# Crystals that contain indium: shear modulus, bulk modulus and c-axis lattice thermal conductivity at 300 K

This table lists the shear modulus, bulk modulus and c-axis lattice thermal conductivity at 300 K of 8 crystals that contain indium, which I calculated with r2SCAN in VASP.

```
crystal,structure,shear modulus (GPa),bulk modulus (GPa),c-axis lattice thermal conductivity at 300 K (W/(m K))
AlIn2Sb3,P3m1,25.38,48,11.6
AlGaIn2Sb4,P-4m2,27.43,48,12.1
InAlSb2,R3m,27.05,49,15.2
In2SbAs,P-4m2,24.59,50,13.5
In2AsP,P3m1,31.21,62,40.2
AlIn2As3,P3m1,33.21,63,15.8
GaIn2As2P,I-4m2,35.84,65,20.9
AlGaIn2As4,P-4m2,36.55,66,16.0
```

- The c-axis lattice thermal conductivity at 300 K is highest for In2AsP, at 40.2 W/(m K), and lowest for AlIn2Sb3, at 11.6 W/(m K).
- I see a tendency for crystals with a higher bulk modulus to have a higher c-axis lattice thermal conductivity at 300 K too, with some exceptions.
- AlGaIn2As4 has a higher bulk modulus than In2AsP (66 GPa against 62 GPa), yet its c-axis lattice thermal conductivity at 300 K is lower (16.0 W/(m K) against 40.2 W/(m K)).
- The mean c-axis lattice thermal conductivity at 300 K comes to 14.1 W/(m K) over the 5 crystals that contain aluminium, and to 24.9 W/(m K) over all others.